Mean nearest-neighbour distance and maximum zone-centre phonon frequency without LO shift of crystals that contain chromium

Below are 11 crystals that contain chromium. Their mean nearest-neighbour distance and maximum zone-centre phonon frequency without LO shift come from calculations with PET-OMat-S in UPET.

```
crystal     structure  mean nearest-neighbour distance (Å)  max. phonon at Γ, no LO shift (cm⁻¹)
Cr3MoO8            Pm                                1.924                                 655.5
ZrCrN2            P-6                                2.012                                 662.2
TaCr5N6            Cm                                2.012                                 768.9
CrCuSn2O6          R3                                2.049                                 590.0
TaCrN2           I4mm                                2.074                                 582.5
MnCr3AlGa        P4mm                                2.452                                 367.3
NaNbCrS4         P2/m                                2.488                                 372.8
Cr5W3            Cmm2                                2.497                                 301.9
TiCr2Ga5       I4/mmm                                2.630                                 246.6
CrMoTe6         Fm-3m                                2.665                                 164.7
Cr2Pt2SnSb        R3m                                2.680                                 177.9
```

There is a trend in the table. Crystals with a larger mean nearest-neighbour distance tend to have a lower maximum zone-centre phonon frequency without LO shift. TaCr5N6 does not fit the trend when compared with Cr3MoO8. It has the larger mean nearest-neighbour distance of the two (2.012 Å and 1.924 Å). However, its maximum zone-centre phonon frequency without LO shift is higher (768.9 cm⁻¹ and 655.5 cm⁻¹). Of all the crystals, TaCr5N6 has the highest maximum zone-centre phonon frequency without LO shift (768.9 cm⁻¹). CrMoTe6 has the lowest maximum zone-centre phonon frequency without LO shift (164.7 cm⁻¹). The mean maximum zone-centre phonon frequency without LO shift is 671.2 cm⁻¹ for the 3 crystals that contain nitrogen. It is 359.6 cm⁻¹ for the other crystals.